I calculated the work function and mean nearest-neighbour distance of 19 films that contain copper with PBEsol, using GPAW, and the values are collected in the table below.

| crystal | crystal structure | film | work function (eV) | mean nearest-neighbour distance (Å) |
|---|---|---|---|---|
| CuO(101) | P4_2/mmc | 7.5 Å | 5.5 | 1.8667 |
| CoCuSi4(11-20) | R-3m | 5.8 Å | 5.0 | 2.3235 |
| CrCuSe2(11-20) | R3m | 5.5 Å | 5.0 | 2.3689 |
| GaCuPtAs(11-20) | P3m1 | 5.7 Å | 4.8 | 2.4293 |
| CuIrGe2(010) | Pnnm | 13.1 Å | 4.5 | 2.4512 |
| Al2Cu(101) | I4/mcm | 5.6 Å | 4.5 | 2.4729 |
| AlCu3Sn(001) | – | 10 Å, Sn at the surface | 4.4 | 2.4774 |
| Cu6Ag(001) | C2/m | 11.5 Å | 4.3 | 2.4969 |
| AlCu(110) | P4/mmm | 4.0 Å | 4.6 | 2.5176 |
| Al3CuAg(11-20) | P3m1 | 4.2 Å | 4.4 | 2.5512 |
| AlCu3(100) | Pmmn | 6.3 Å | 4.8 | 2.5561 |
| Cu3Au(111) | Cu3Au type | 4.3 Å | 5.1 | 2.5705 |
| AlCu2Sn2(0001) | – | 13 Å, Al at the surface | 4.2 | 2.5979 |
| Ti2Cu5Au3(110) | – | 10 Å, Ti at the surface | 4.0 | 2.6153 |
| Cu2AgSn(100) | Pmn2_1 | 4.4 Å | 4.6 | 2.6247 |
| CuAuSn2(10-10) | P-3m1 | 7.3 Å | 4.3 | 2.6292 |
| Zr2Cu(110) | I4/mmm | 9.0 Å | 3.9 | 2.7425 |
| ZrHfCu(001) | – | 11 Å, Hf at the surface | 4.1 | 2.7644 |
| In3Cu2Au(110) | – | 8 Å, Cu at the surface | 4.3 | 2.8250 |

Where the mean nearest-neighbour distance is larger, the work function is mostly smaller. Cu3Au(111) and CuIrGe2(010) don't fit the trend. Although Cu3Au(111) has the larger mean nearest-neighbour distance (2.5705 Å versus 2.4512 Å), its work function is larger: 5.1 eV against 4.5 eV. The same happens with Cu2AgSn(100) and Cu6Ag(001). The mean nearest-neighbour distance is 2.6247 Å for Cu2AgSn(100) and 2.4969 Å for Cu6Ag(001), so the mean nearest-neighbour distance of Cu2AgSn(100) is larger, and still the work function of Cu2AgSn(100) (4.6 eV) is larger than that of Cu6Ag(001) (4.3 eV). The spread in work function is set by CuO(101), at 5.5 eV, and Zr2Cu(110), at 3.9 eV.